In this section we look at 8 point defects in crystals that contain oxygen, whose gap between filled and empty levels and maximum atomic spin moment were calculated with r2SCAN in the unnamed plane-wave code and are given in the table below. The geometries entering these calculations come from a prior relaxation with PBE.

```
crystal,crystal structure,defect,gap between filled and empty levels (eV),max. spin moment of an atom (μB)
RbNaH2O2,Pm,"H vacancy (site 2 of 2), cell of 47 atoms",1.8,0.754
BaTiO3,Cmm2,"N-doped, +2.4% biaxial strain in the (110) plane, cell of 30 atoms",1.4,0.625
Nb2O5,Pbam,"N-doped, cell of 28 atoms",1.2,0.563
TiO2,P3_121,"N-doped, cell of 27 atoms",1.1,0.610
Zr4HfO10,I4/m,"V-doped, cell of 60 atoms",0.8,0.948
YTaO4,P2/c,"F-doped, cell of 24 atoms",0.4,0.284
AlGa3O6,Cm,"Al vacancy, cell of 39 atoms",0.3,0.607
Ti2CoNiO6,R3,"Fe-doped, cell of 40 atoms",0.0,3.573
```

The maximum atomic spin moment is largest for Fe-doped Ti2CoNiO6, where it reaches 3.573 μB, and smallest for F-doped YTaO4, where it comes to 0.284 μB. The gap between filled and empty levels does not appear to follow the maximum atomic spin moment in any clear way across this table.

With 0.610 μB and 0.607 μB, N-doped TiO2 and the Al vacancy in AlGa3O6 hardly differ in maximum atomic spin moment, and yet the gap between filled and empty levels of N-doped TiO2, 1.1 eV, is clearly distinct from that of the Al vacancy in AlGa3O6, 0.3 eV. Splitting the table into the 3 crystals that contain titanium and those that do not, we find mean values of the maximum atomic spin moment of 1.603 μB and 0.631 μB respectively.